**Table of ionisation energy, electron affinity and minimum direct gap for films with (100) faces**

For 19 films with (100) faces, the ionisation energy, electron affinity and minimum direct gap were calculated with WC, using SIESTA, and are given below. The calculations used structures previously relaxed with PBEsol.

```
crystal             crystal structure                     film  ionisation energy (eV)  electron affinity (eV)  minimum direct gap (eV)
GaPO4(100)                        I-4                    9.9 Å                    8.47                   5.197                     3.27
AlInO3(100)                      C2/m                   12.6 Å                    6.75                   4.284                     2.52
MgZn2O3(100)                   Cmc2_1                   14.6 Å                    6.39                   4.535                     1.85
ZnO(100)                     P4_2/mnm                   11.1 Å                    5.54                   4.316                     1.23
Cd3Te2Se(100)                    Imm2                    4.5 Å                    5.53                   3.278                     2.25
Hg5SeS4(100)                    I-4m2                    6.3 Å                    5.46                   4.360                     1.10
PdSeS(100)                     Pca2_1                    5.8 Å                    5.45                   4.734                     0.85
AlB2N3(100)                     I-4m2                    6.8 Å                    5.44                   4.020                     1.42
Na3LiAgBr2Cl3(100)               Imm2                    7.9 Å                    5.30                   2.734                     2.74
Al5As3P2(100)                   I-4m2                    5.9 Å                    5.27                   5.076                     0.43
Si5C(100)                        Imm2                    3.5 Å                    5.08                   4.236                     1.37
Y2O3(100)                           –   11 Å, O at the surface                    5.02                   1.378                     3.71
SrHf2PbO6(100)                  I-42m                    5.7 Å                    4.87                   1.061                     3.89
GaIn4Sb5(100)                    Imm2                    4.6 Å                    4.73                   3.588                     1.27
Y10Se2O13(100)                      –  11 Å, Se at the surface                    4.70                   3.479                     1.22
Si5Ge(100)                       Imm2          7.7 Å, H-capped                    4.64                   3.537                     1.11
SnPb2TeSe2(100)                  Immm                    4.3 Å                    4.07                   3.426                     0.69
Ca4As2O(100)                   I4/mmm                    4.5 Å                    2.81                   1.149                     1.67
BaCa2As2(100)                  Cmc2_1                    9.3 Å                    2.59                   1.967                     0.62
```

Where the electron affinity was larger, the ionisation energy was usually higher too. The tendency did not hold for Si5C(100) and Cd3Te2Se(100). Si5C(100) had an electron affinity of 4.236 eV and an ionisation energy of 5.08 eV, while Cd3Te2Se(100) had 3.278 eV and 5.53 eV, so the larger electron affinity came with the lower ionisation energy. The values for Al5As3P2(100) and AlInO3(100) did not follow the tendency either. The electron affinity was 5.076 eV for Al5As3P2(100) and 4.284 eV for AlInO3(100), so it was larger for Al5As3P2(100), and yet the ionisation energy of Al5As3P2(100), at 5.27 eV, was lower than the 6.75 eV of AlInO3(100). The calculated ionisation energy was highest for GaPO4(100) (8.47 eV) and lowest for BaCa2As2(100) (2.59 eV). Averaged over the 3 crystals that contain arsenic, the ionisation energy was 3.56 eV. For the rest it was 5.46 eV.